# Table of density and mean nearest-neighbour distance for crystals that contain zinc

This table collects calculated density and mean nearest-neighbour distance for 18 crystals that contain zinc. The method throughout is SevenNet-l3i5, and the program is SevenNet. The mean atomic mass is given from the formula of each crystal. No calculation of the structure enters it.

```
crystal        structure  density (g/cm³)  mean atomic mass (u)  mean nearest-neighbour distance (Å)
ZnS             wurtzite              4.0                  48.7                                 2.36
ZnGeP2             I-42d              4.0                  50.0                                 2.36
MgZnO2                Pm              4.1                  30.4                                 1.99
ZnAg2SiS4            I-4              4.2                  54.7                                 2.29
ZnIn2S4           spinel              4.5                  60.5                                 2.48
MgZn3O4               Pm              4.8                  35.6                                 2.00
ZnGeO3              C2/c              4.9                  37.2                                 1.81
ZrZn4As2P2        P4/mmm              5.2                  62.7                                 2.49
Mg2Zn3Cd3O8           Pm              5.3                  44.4                                 2.04
ZnCdTeSe             R3m              5.4                  96.1                                 2.59
Zn5Cd3O8              Pm              5.9                  49.5                                 2.03
La6ZnInC2         P4/mmm              6.0                 103.8                                 2.83
ZnHg3S4             Amm2              6.6                  99.4                                 2.48
ZnSnO2              R-3m              6.9                  54.0                                 2.32
ZrZn2        cubic Laves              7.2                  74.0                                 2.77
HfZnIn2O6            R-3              7.3                  57.0                                 2.11
ZnCd3O4            Pm-3m              7.5                  58.3                                 2.35
Zn2AgAu          Heusler             11.2                 108.9                                 2.76
```

The mean atomic mass and the mean nearest-neighbour distance tend to go together here. Where the mean atomic mass is higher, the mean nearest-neighbour distance is mostly larger as well. HfZnIn2O6 and ZnS show an exception. The mean atomic mass is higher for HfZnIn2O6 (57.0 u, against 48.7 u for ZnS), yet the mean nearest-neighbour distance of HfZnIn2O6 is smaller: 2.11 Å against 2.36 Å. The mean nearest-neighbour distance ranges from 1.81 Å for ZnGeO3 to 2.83 Å for La6ZnInC2.